### Table of mean nearest-neighbour distance and density of states at the Fermi level for films that contain titanium

Calculations with PBEsol in VASP 6.6.1 gave the mean nearest-neighbour distance and density of states at the Fermi level shown here for 6 films that contain titanium.

| crystal | crystal structure | film | mean nearest-neighbour distance (Å) | DOS at the Fermi level (states/eV per atom) |
|---|---|---|---|---|
| Ti2Al3Ge(001) | – | 12 Å, Ge at the surface | 2.72 | 0.56 |
| Ti2N(001) | I4_1/amd | 8.8 Å | 2.04 | 0.51 |
| Ti2Al3Si(001) | – | 12 Å, Si at the surface | 2.72 | 0.56 |
| Ti2Al3Pt(001) | – | 12 Å, Pt at the surface | 2.67 | 0.67 |
| TiNbS4(100) | Cmmm | 12.5 Å | 2.36 | 0.55 |
| TiAl2(001) | I4_1/amd | 6.0 Å | 2.72 | 0.34 |

The data give no consistent trend of density of states at the Fermi level with mean nearest-neighbour distance. Of all entries, Ti2Al3Pt(001) has the highest density of states at the Fermi level, 0.67 states/eV per atom, and TiAl2(001) the lowest density of states at the Fermi level, 0.34 states/eV per atom.